# Crystals of space group Pmm2 that contain bismuth: calculated band gaps

The following table gives the band gaps for 8 crystals of space group Pmm2 that contain bismuth. These values come from PBE calculations carried out in VASP. The calculations start from structures previously relaxed with PBEsol. The column of mean atomic mass is determined by the formula, not by the calculations.

```
crystal       band gap (eV)  mean atomic mass (u)
In2Co3Ag3Bi2          0.000                114.80
CaMnBiBr              0.000                 95.97
Sr2NbBiO6             1.357                 57.31
Nb2AuBiO6             0.780                 68.78
Ag3AuPb3Bi            0.000                168.89
Nb2CuBiO6             0.259                 55.43
In2Co3Pd3Bi2          0.000                114.37
Nb2AgBiO6             0.222                 59.87
```

In the series Nb2CuBiO6 0.259 eV, Nb2AgBiO6 0.222 eV, Nb2AuBiO6 0.780 eV, the band gap does not change in one direction down the group. A higher mean atomic mass is, in most cases, accompanied by a smaller band gap. Sr2NbBiO6 departs from this trend. Its mean atomic mass is higher than that of Nb2CuBiO6 (57.31 u against 55.43 u), yet its band gap is larger (1.357 eV against 0.259 eV). For the 4 crystals that contain niobium, the mean band gap is 0.654 eV. The remaining crystals average 0.000 eV.